This memo covers 15 films with (100) faces. For each, work function and density of states near the Fermi level were calculated with PBE, using VASP.

| crystal | crystal structure | film | work function (eV) | DOS within 0.2 eV of the Fermi level (states/eV per atom) |
|---|---|---|---|---|
| OsB2(100) | Pmmn | 4.3 Å | 5.038 | 0.43 |
| Ti2AuPt(100) | – | 9 Å, Au at the surface | 4.549 | 1.26 |
| Ga3Co(100) | P4_2/mnm | 12.5 Å | 4.468 | 0.54 |
| InPd2Sb(100) | – | 8 Å, In at the surface | 4.408 | 0.45 |
| Ta2Al3Cu3(100) | – | 8 Å, Cu at the surface | 4.266 | 0.90 |
| InAg3(100) | C2/m | 15.1 Å | 4.213 | 0.30 |
| Ta2Ga3(100) | – | 10 Å, Ga at the surface | 4.188 | 0.58 |
| InBi(100) | P4/nmm | 12.4 Å | 4.004 | 0.57 |
| GaSn(100) | I-4m2 | 8.3 Å | 3.956 | 0.69 |
| Ta7Nb2B6(100) | – | 9 Å, Nb at the surface | 3.941 | 0.56 |
| Nb3B2(100) | P4/mbm | 9.3 Å | 3.874 | 0.55 |
| TaW(100) | P2/m | 6.6 Å | 3.865 | 1.26 |
| Mg5Zn2W7(100) | – | 12 Å, Zn at the surface | 3.811 | 0.70 |
| Ti2Ta3W5(100) | – | 8 Å, Ti at the surface | 3.747 | 1.27 |
| Nb2CN(100) | C2/m | 20.0 Å | 3.436 | 0.38 |

Knowing the work function of a crystal in this table does not help predict its density of states near the Fermi level.